Elastic constant C11, shear modulus and elastic constant C44 across a set of crystals of space group P2_13

The table below lists the elastic constant C11, shear modulus and elastic constant C44 of 9 crystals of space group P2_13. All values were calculated with PBE in the unnamed plane-wave code.

<table>
<tr><th>crystal</th><th>C11 (GPa)</th><th>shear modulus (GPa)</th><th>C44 (GPa)</th></tr>
<tr><td>MnSi</td><td>395</td><td>142.9</td><td>144</td></tr>
<tr><td>RuSi</td><td>293</td><td>100.7</td><td>135</td></tr>
<tr><td>CoSi</td><td>366</td><td>116.1</td><td>121</td></tr>
<tr><td>AlRu</td><td>272</td><td>78.0</td><td>90</td></tr>
<tr><td>IrSi</td><td>354</td><td>84.5</td><td>88</td></tr>
<tr><td>NiSi</td><td>214</td><td>45.0</td><td>66</td></tr>
<tr><td>HfSO</td><td>215</td><td>57.8</td><td>58</td></tr>
<tr><td>ZrSO</td><td>199</td><td>52.4</td><td>53</td></tr>
<tr><td>ZrTeO</td><td>145</td><td>37.4</td><td>47</td></tr>
</table>

Crystals with a higher shear modulus mostly have a higher elastic constant C11 as well, although this is a tendency and not a strict rule. RuSi and IrSi go against this tendency. RuSi has the higher shear modulus of the two (100.7 GPa against 84.5 GPa), but its elastic constant C11 (293 GPa) is lower than that of IrSi (354 GPa). Taking only the 3 crystals that contain oxygen, the mean shear modulus comes out as 49.2 GPa, compared with 94.5 GPa for the remaining ones. Looking at the shear modulus, the two ends of the range are MnSi with 142.9 GPa and ZrTeO with 37.4 GPa.